Crystals of three elements compared by minimum direct gaps

For this comparison I took 11 crystals of three elements and calculated their minimum direct gaps with SCAN, using VASP 6.6.1. The structures themselves come from an earlier relaxation with PBEsol. The mean atomic mass is not a result of the calculations. I read it off the formula.

| crystal | structure | minimum direct gap (eV) | mean atomic mass (u) |
|---|---|---|---|
| Zr4HfO10 | I4/mmm | 4.01 | 47 |
| Rb3NbO8 | I-42m | 3.50 | 40 |
| HfTiO4 | I4_1md | 2.90 | 48 |
| Na2Zn2S3 | P2_1/c | 2.68 | 39 |
| Hf2TiO6 | P-3m1 | 2.36 | 56 |
| ScAlN2 | R-3m | 1.95 | 25 |
| TaNbO5 | I4mm | 1.69 | 51 |
| Hf2GeN4 | Pm | 1.58 | 69 |
| Al5In2As7 | I-4m2 | 1.49 | 64 |
| OsSbSe | P2_1/c | 1.45 | 130 |
| Cd5Te4Se | R3m | 0.71 | 115 |

The largest minimum direct gap in the table belongs to Zr4HfO10, at 4.01 eV, and the smallest to Cd5Te4Se, at 0.71 eV. Crystals with a higher mean atomic mass mostly turn out to have a smaller minimum direct gap.

The rule does not hold for Zr4HfO10 compared with ScAlN2. Its mean atomic mass is higher (47 u versus 25 u), but its minimum direct gap is larger (4.01 eV versus 1.95 eV). On average, the minimum direct gap is 2.89 eV for the 5 crystals that contain oxygen and 1.64 eV for the rest.